**Crystals that contain germanium: density of states near the Fermi level, density and formation energy from calculation**

Using Quantum ESPRESSO, the density of states near the Fermi level, density and formation energy of the 12 crystals that contain germanium collected in this table were computed with PBEsol.

```
crystal              DOS within 0.2 eV of the Fermi level (states/eV per atom)  density (g/cm³)  formation energy (eV/atom)
Si5GeC2 (Cm)                                                               0.3            3.267                        0.43
SnGeSiC (P3m1)                                                             0.1            5.243                        0.38
Ge2SnPb (P-4m2)                                                            0.1            6.490                        0.17
PtWGe2 (Heusler)                                                           0.3           14.631                        0.10
Si3Ge2Sn (P3m1)                                                            0.1            4.184                        0.08
TiSiGeC (P3m1)                                                             0.1            4.242                       −0.01
NbCrGe (P-62m)                                                             0.6            8.413                       −0.33
Hf2Ni2Si3Ge (Pm)                                                           0.5            8.817                       −0.44
Ni3PtSiGe3 (Pm)                                                            0.3            9.447                       −0.45
Sc2CuGeN4 (P-6m2)                                                          0.4            4.865                       −0.61
ZrPtGe2 (Pmn2_1)                                                           0.4           10.320                       −0.63
Ti3Co3Si2Ge (P-62m)                                                        0.7            6.464                       −0.77
```

In most cases, a higher formation energy goes together with a lower density of states near the Fermi level. This does not hold for Si5GeC2 compared with Si3Ge2Sn. With a higher formation energy, 0.43 eV/atom versus 0.08 eV/atom, Si5GeC2 nonetheless has a higher density of states near the Fermi level, 0.3 states/eV per atom versus 0.1 states/eV per atom.

Some of these crystals exist only on paper, and calculations of this kind cannot show whether all of them can be made.